## Crystals that contain oxygen compared by band gaps

For 16 crystals that contain oxygen, the table gives band gaps as calculated with G0W0@HSE06 in VASP 6.6.1. The crystal structures were relaxed beforehand with another method, HSE06. The column of mean atomic mass follows from the formula alone.

```
crystal    structure  band gap (eV)  mean atomic mass (u)
YBiO3           P3m1          4.049                 69.18
La2MgHfO6        R-3          7.048                 57.66
Sr2ZrSnO6     P4/mmm          5.109                 48.12
BaCaSn2O6     P4/mmm          3.726                 51.08
BaSrSnO4      Cmc2_1          5.205                 58.24
LaYAl2O6      P4/mmm          5.145                 37.78
Li2CO3      P6_3/mmc          7.054                 12.31
TiSnO3          P4mm          2.968                 42.91
KTlO            C2/m          2.398                 86.49
SiO2        P6_3/mmc          8.927                 20.03
NaLi3C2O6      P-3m1          6.416                 13.65
NbTlO4          P2/c          3.969                 60.21
Zr2HfTiO8       Cmm2          4.755                 44.73
TiGeO4           I-4          7.759                 30.75
Na2CO3      P6_3/mmc          6.651                 17.66
NbBiO4          P2/c          3.607                 60.98
```

Crystals with a larger band gap mostly have a lower mean atomic mass, though not without exceptions. BaSrSnO4 runs against this: its band gap is larger than that of TiSnO3 (5.205 eV against 2.968 eV), yet its mean atomic mass, 58.24 u, is higher than the 42.91 u of TiSnO3. Looking at the band gap alone, the range runs from 2.398 eV for KTlO to 8.927 eV for SiO2. With a band gap of 7.048 eV and 7.054 eV, La2MgHfO6 and Li2CO3 are close, but their mean atomic mass differs clearly, 57.66 u against 12.31 u. For the 3 crystals that contain carbon, the mean band gap comes to 6.707 eV. The other crystals give a mean of 4.974 eV.